**Results for point defects in crystals that contain sulfur: outward shift of the neighbours, maximum shift of a host atom, density of states near the Fermi level and defect formation energy**

The table below lists the outward shift of the neighbours, maximum shift of a host atom, density of states near the Fermi level and defect formation energy of 11 point defects in crystals that contain sulfur, which I calculated with PBE+D3(BJ) in VASP 6.6.1.

```
crystal     crystal structure                                             defect  mean outward shift of neighbours (Å)  max. shift of a host atom (Å)  DOS within 0.4 eV of the Fermi level (states/eV per atom)  defect formation energy (eV)
TaW3S8                   Pmm2          W vacancy (site 2 of 3), cell of 23 atoms                                  0.02                           0.09                                                      0.543                           6.4
NbWS4                     R3m                  S-on-W antisite, cell of 24 atoms                                  0.06                           0.13                                                      0.517                           5.8
TaNbTe2S2               P-6m2                Te-on-Nb antisite, cell of 24 atoms                                  0.17                           0.21                                                      0.628                           4.5
Ta2Se3S                  P3m1                        S vacancy, cell of 23 atoms                                 -0.07                           0.10                                                      0.480                           3.6
Mo2Sn2SeS7                 Pm  Se-on-Mo antisite (next to 6 S), cell of 24 atoms                                  0.17                           2.88                                                      0.318                           3.4
TaSnSe2S2                P3m1                       Ta vacancy, cell of 23 atoms                                  0.00                           0.12                                                      0.301                           3.4
NbMo3S8                 P-6m2          S vacancy (site 1 of 4), cell of 35 atoms                                  0.01                           0.07                                                      0.235                           3.3
TiMoSe3S                 P3m1         Se vacancy (site 5 of 6), cell of 35 atoms                                  0.02                           0.09                                                      0.355                           3.3
WTeS                     P3m1          W vacancy (site 1 of 4), cell of 35 atoms                                 -0.09                           0.11                                                      0.232                           2.3
Sn4TeSe3S4               P3m1   Sn-on-S antisite (site 3 of 4), cell of 36 atoms                                  0.08                           0.17                                                      0.291                           1.5
Pt3Se4S2                   R3   S-on-Se antisite (site 1 of 2), cell of 36 atoms                                 -0.03                           0.04                                                      0.212                          -0.1
```

As a rule, though with some exceptions, I find a higher defect formation energy for crystals whose density of states near the Fermi level is higher. The tendency does not hold for the Se vacancy in TiMoSe3S and the Ta vacancy in TaSnSe2S2. The density of states near the Fermi level of the Se vacancy in TiMoSe3S is higher (0.355 states/eV per atom, against 0.301 states/eV per atom for the Ta vacancy in TaSnSe2S2). Its defect formation energy is lower (3.3 eV, against 3.4 eV).

Of the crystals in the table, 3 contain tungsten. Their mean defect formation energy is 4.8 eV, while that of the others is 2.9 eV. In this set, the defect formation energy is highest for the W vacancy in TaW3S8 and lowest for the S-on-Se antisite in Pt3Se4S2.

I treat all defects as neutral, and the reference for exchanged atoms is the pure elements.